# Table of density, transverse speed of sound and elastic constant C11 for crystals of four elements

Calculated with PET-OMat-S in UPET 0.3.1, the density, transverse speed of sound and elastic constant C11 of 16 crystals of four elements are set out below. Unlike the other values, the mean atomic mass is fixed by the formula and was not calculated.

| crystal | structure | density (g/cm³) | transverse speed of sound (km/s) | C11 (GPa) | mean atomic mass (u) |
|---|---|---|---|---|---|
| TaNbCr2N2 | P4mm | 9.953 | 3.88 | 508.40 | 68 |
| Hf2Ti2NbN5 | R3m | 9.527 | 3.82 | 438.38 | 62 |
| HfVWC2 | R3m | 11.987 | 3.29 | 418.51 | 87 |
| VMo4Si2Ge | I4/mcm | 8.120 | 3.67 | 389.38 | 70 |
| HfCdSeO2 | P4/mmm | 7.279 | 2.62 | 344.36 | 80 |
| ScGaB2N4 | P-42m | 4.360 | 3.34 | 296.54 | 24 |
| AlGaIn2O6 | P-6m2 | 6.029 | 3.65 | 268.11 | 42 |
| MnNi4Pd2Pt | P4mm | 11.196 | 2.58 | 232.24 | 87 |
| Zr2SiGeS2 | P-4m2 | 5.489 | 3.93 | 225.38 | 58 |
| MnGa4FeO8 | F-43m | 5.483 | 3.20 | 200.09 | 37 |
| Zn2AuIrGe2 | R3m | 9.952 | 1.30 | 126.91 | 111 |
| MnNiTeSe | P3m1 | 7.075 | 1.60 | 101.52 | 80 |
| WMoPb2O8 | I-4 | 7.274 | 1.78 | 100.11 | 69 |
| In2CdSnAs4 | I-42m | 5.326 | 2.07 | 65.34 | 95 |
| AlInCu2Te4 | I-4 | 5.475 | 1.92 | 62.19 | 97 |
| NaLaBiI | P4/mmm | 5.678 | 1.68 | 55.71 | 124 |

Crystals with a higher elastic constant C11 tend to have a higher transverse speed of sound as well. The tendency does not hold for HfVWC2 and Zr2SiGeS2. Here the crystal with the higher elastic constant C11, HfVWC2 (418.51 GPa against 225.38 GPa), has the lower transverse speed of sound (3.29 km/s against 3.93 km/s).